**Computed defect formation energy and maximum gap near the Fermi level of point defects in crystals that contain indium**

For 11 point defects in crystals that contain indium, the following table gives the defect formation energy and maximum gap near the Fermi level. These values come from calculations with PBEsol, carried out in Quantum ESPRESSO.

```
crystal	crystal structure	defect	defect formation energy (eV)	max. gap near the Fermi level (eV)
Al2GaIn2P5	Cm	In interstitial, cell of 31 atoms	3.499	1.0
GaIn5N6	P3m1	Ga interstitial, cell of 37 atoms	3.234	0.4
AlGaIn2O6	R3	O interstitial, cell of 41 atoms	2.173	2.0
GaIn3N4	R3m	N vacancy (site 1 of 4), cell of 31 atoms	1.422	0.6
Al3InP4	I-42m	In-on-Al antisite (site 2 of 2), cell of 32 atoms	0.915	1.5
AlInAsP	Pmm2	Li interstitial, cell of 33 atoms	0.211	1.0
Ga2In2AsP3	R3m	P-on-As antisite, cell of 32 atoms	-0.219	0.3
GaInO3	P6_3/mmc	Ga-on-In antisite, cell of 30 atoms	-0.346	1.4
In2CdO4	spinel	In-on-Cd antisite, cell of 28 atoms	-0.481	0.7
AlInCu2O4	P-3m1	Al-on-Cu antisite, cell of 32 atoms	-0.798	0.4
AlIn3O6	R3	Al-on-In antisite (site 1 of 3), cell of 40 atoms	-2.857	1.7
```

Knowing the defect formation energy of a crystal in this table tells us little about its maximum gap near the Fermi level, since the two are not related in any evident way. The In interstitial in Al2GaIn2P5 stands out with a defect formation energy of 3.499 eV, the highest in the table, while the defect formation energy of the Al-on-In antisite in AlIn3O6, at -2.857 eV, is the lowest.

Throughout, the defects carry no charge, and their energies assume that atoms are exchanged with the pure elements.